The table lists the lattice parameter a and elastic constant C13 of 15 crystals of space group P31m, calculated with PET-MAD-S 1.6 in UPET.

| crystal | a (Å) | C13 (GPa) |
|---|---|---|
| ScAl2B3N6 | 5.092 | 142.8 |
| TiWN | 5.150 | 195.4 |
| Al2Ga3InN6 | 5.572 | 96.5 |
| ScAl2In3N6 | 5.862 | 102.9 |
| ScIn5N6 | 6.140 | 93.8 |
| YIn5N6 | 6.237 | 94.5 |
| Sc5AlN6 | 6.289 | 88.6 |
| Al6P5N | 6.468 | 45.2 |
| Al5GaP6 | 6.693 | 36.2 |
| Al3Ga2InP6 | 6.767 | 35.1 |
| Ga6SbAs5 | 7.013 | 23.6 |
| Si2GeSn | 7.055 | 28.4 |
| Ga5SbAs6 | 7.168 | 44.7 |
| Mg3TeS2 | 7.274 | 34.0 |
| Al3Ga2InSb6 | 7.598 | 23.1 |

Crystals with a higher elastic constant C13 mostly have a smaller lattice parameter a. An exception: Ga5SbAs6 has a higher elastic constant C13 than Al3Ga2InP6 (44.7 GPa against 35.1 GPa), and still its lattice parameter a of 7.168 Å is larger than that of Al3Ga2InP6, 6.767 Å. The elastic constant C13 ranges from 23.1 GPa for Al3Ga2InSb6 to 195.4 GPa for TiWN. The mean elastic constant C13 is 107.5 GPa among the 8 crystals that contain nitrogen and 32.2 GPa among the rest.